# Maximum zone-centre phonon frequency without LO shift and bulk modulus of crystals that contain tellurium

The maximum zone-centre phonon frequency without LO shift and bulk modulus of 12 crystals that contain tellurium were calculated with LDA in CP2K and are gathered in the table that follows.

```
crystal             max. phonon at Γ, no LO shift (cm⁻¹)  bulk modulus (GPa)
Al2TeSe (P6_3mc)                                   447.2                  29
MoTeSe (P6_3mc)                                    325.1                  50
Ga3InTe2Se2 (P3m1)                                 290.9                  30
BiPTe2S (R3m)                                      286.2                  42
NiSbTe4 (P2/m)                                     189.6                  56
InTe (C2/m)                                        187.3                  30
MnBi2Te2Se2 (R-3m)                                 175.1                  48
Bi2SbTe3 (P3m1)                                    157.8                  44
Ge4TeSe3 (R3m)                                     153.4                  50
SbTe (rock salt)                                   123.5                  59
CdTe (rock salt)                                    88.7                  61
ZnTe (rock salt)                                    85.0                  69
```

- The maximum zone-centre phonon frequency without LO shift and the bulk modulus largely move against each other, and a lower bulk modulus is found mostly among the crystals whose maximum zone-centre phonon frequency without LO shift is higher.
- Among the crystals that break the pattern are MoTeSe and InTe, where a higher maximum zone-centre phonon frequency without LO shift for MoTeSe (325.1 cm⁻¹ against 187.3 cm⁻¹) goes with a higher bulk modulus (50 GPa against 30 GPa).
- Averaged over the 5 crystals that contain selenium, the maximum zone-centre phonon frequency without LO shift is 278.3 cm⁻¹, against 159.7 cm⁻¹ for the rest.